**Crystals that contain vanadium compared by mean nearest-neighbour distance and density**

The table below lists the calculated mean nearest-neighbour distance and density of 9 crystals that contain vanadium. All values were obtained with SevenNet-0 in SevenNet.

<table>
<tr><th>crystal</th><th>mean nearest-neighbour distance (Å)</th><th>density (g/cm³)</th></tr>
<tr><td>VW3Si4Ge4 (Imm2)</td><td>2.62</td><td>9.7</td></tr>
<tr><td>VMoN2 (P4/mmm)</td><td>2.12</td><td>7.6</td></tr>
<tr><td>VMoC2 (P-3m1)</td><td>2.14</td><td>7.2</td></tr>
<tr><td>KVAg2F6 (Fm-3m)</td><td>2.21</td><td>4.2</td></tr>
<tr><td>Ba3V2O7 (I4/mmm)</td><td>2.17</td><td>5.9</td></tr>
<tr><td>VZn3 (Cu3Au type)</td><td>2.71</td><td>7.3</td></tr>
<tr><td>VCrB2 (Amm2)</td><td>1.99</td><td>5.9</td></tr>
<tr><td>Ti2V2Mn2FeCo (P4mm)</td><td>2.47</td><td>7.1</td></tr>
<tr><td>V4AsC2Cl (P-6m2)</td><td>2.21</td><td>5.6</td></tr>
</table>

Among these crystals, VW3Si4Ge4 has the highest density (9.7 g/cm³), while KVAg2F6 has the lowest (4.2 g/cm³). The mean nearest-neighbour distance does not follow the density in any evident way for this set of crystals. VMoC2 and VZn3 have nearly the same density (7.2 g/cm³ and 7.3 g/cm³), but their mean nearest-neighbour distance differs clearly: 2.14 Å against 2.71 Å.